Below are mean nearest-neighbour distance, maximum zone-centre phonon frequency without LO shift and minimum optical phonon frequency of 10 crystals that contain indium, all computed with PBEsol using VASP 6.6.1.

| crystal | mean nearest-neighbour distance (Å) | max. phonon at Γ, no LO shift (cm⁻¹) | min. optical phonon at Γ (cm⁻¹) |
|---|---|---|---|
| KIn3Sb2Te2 (P-4m2) | 2.89 | 181 | 17.93 |
| InCu3 (Cu3Au type) | 2.68 | 211 | 110.92 |
| KInSe2 (P-4m2) | 2.74 | 218 | 37.59 |
| LiInCl2 (P4/mmm) | 2.95 | 219 | −137.08 |
| InCuSe2 (P3m1) | 2.45 | 224 | 28.45 |
| Ga2In3As5 (Imm2) | 2.51 | 249 | 45.10 |
| GaIn4Sb2P3 (R3m) | 2.58 | 312 | 26.01 |
| GaInS3 (R32) | 2.47 | 348 | 64.76 |
| AlIn3P4 (R3m) | 2.47 | 429 | 43.83 |
| YSc4InN6 (C2/m) | 2.23 | 613 | 133.64 |

Crystals whose maximum zone-centre phonon frequency without LO shift is higher tend to have a smaller mean nearest-neighbour distance. This does not hold for LiInCl2 and InCu3. Although LiInCl2 has the higher maximum zone-centre phonon frequency without LO shift (219 cm⁻¹ against 211 cm⁻¹), its mean nearest-neighbour distance of 2.95 Å is larger than the 2.68 Å of InCu3. With 2.95 Å, LiInCl2 tops the table in mean nearest-neighbour distance. At the bottom is YSc4InN6, with 2.23 Å. A negative entry in this table stands for an imaginary phonon frequency and shows that the structure is unstable as given.